### Crystals that contain molybdenum: Fermi velocity and density of states near the Fermi level

Calculations with r2SCAN in Quantum ESPRESSO were carried out for 9 crystals that contain molybdenum, and the resulting Fermi velocity and density of states near the Fermi level are tabulated below. Structures relaxed beforehand with PBE were used. Values of the mean atomic mass derive from the formula rather than from the calculations.

| crystal | mean Fermi velocity (×10⁵ m/s) | DOS within 0.2 eV of the Fermi level (states/eV per atom) | mean atomic mass (u) |
|---|---|---|---|
| NbW2Mo (Imm2) | 7.708 | 0.4 | 139.13 |
| TaMo2 (Fmmm) | 7.606 | 0.5 | 124.28 |
| NbMo2 (Fmmm) | 8.074 | 0.5 | 94.94 |
| TiMo2 (Fmmm) | 4.760 | 0.9 | 79.92 |
| MoP (WC type) | 6.363 | 0.4 | 63.46 |
| MoN (WC type) | 6.410 | 0.5 | 54.98 |
| MoN (rock salt) | 5.991 | 0.8 | 54.98 |
| NbMoN2 (Pmm2) | 4.569 | 0.4 | 54.22 |
| CrMoN2 (Pmm2) | 3.476 | 0.6 | 43.99 |

Among the crystals listed, the Fermi velocity is highest for NbMo2 at 8.074 ×10⁵ m/s and lowest for CrMoN2 at 3.476 ×10⁵ m/s. Crystals with a higher mean atomic mass tend to have a higher Fermi velocity as well. TiMo2 does not follow this tendency. Compared with MoN (WC type), it has the higher mean atomic mass (79.92 u against 54.98 u), but the lower Fermi velocity (4.760 ×10⁵ m/s against 6.410 ×10⁵ m/s). For MoN (WC type) and NbMoN2, the mean atomic mass is almost the same (54.98 u, 54.22 u), whereas the Fermi velocity is clearly different (6.410 ×10⁵ m/s, 4.569 ×10⁵ m/s).